We calculated the minimum optical phonon frequencies of 7 crystals of space group Pm-3n with EAM, using LAMMPS 22 Jul 2025, and collect the results here. Note that the mean atomic mass comes from the formula alone, not from the calculations.

\begin{tabular}{lrr}
\hline
crystal & mean atomic mass (u) & min. optical phonon at Γ (cm⁻¹) \\
\hline
Ta3Au & 184.95 & 64 \\
Ta3Pt & 184.48 & 69 \\
PtMo3 & 120.73 & 91 \\
TaMo3 & 117.20 & 96 \\
TaW3 & 183.12 & 104 \\
AgMo3 & 98.93 & 128 \\
TiMo3 & 83.93 & 161 \\
\hline
\end{tabular}

In this table, TiMo3 has the highest minimum optical phonon frequency, at 161 cm⁻¹, and Ta3Au the lowest, at 64 cm⁻¹. On the whole, a higher mean atomic mass goes with a lower minimum optical phonon frequency, but not in every case. One exception is TaW3, with a mean atomic mass of 183.12 u and a minimum optical phonon frequency of 104 cm⁻¹, compared with PtMo3, with a mean atomic mass of 120.73 u and a minimum optical phonon frequency of 91 cm⁻¹. Its mean atomic mass is higher, but its minimum optical phonon frequency is higher. With almost equal mean atomic mass (184.95 u for Ta3Au, 183.12 u for TaW3), these two still differ clearly in minimum optical phonon frequency: 64 cm⁻¹ against 104 cm⁻¹.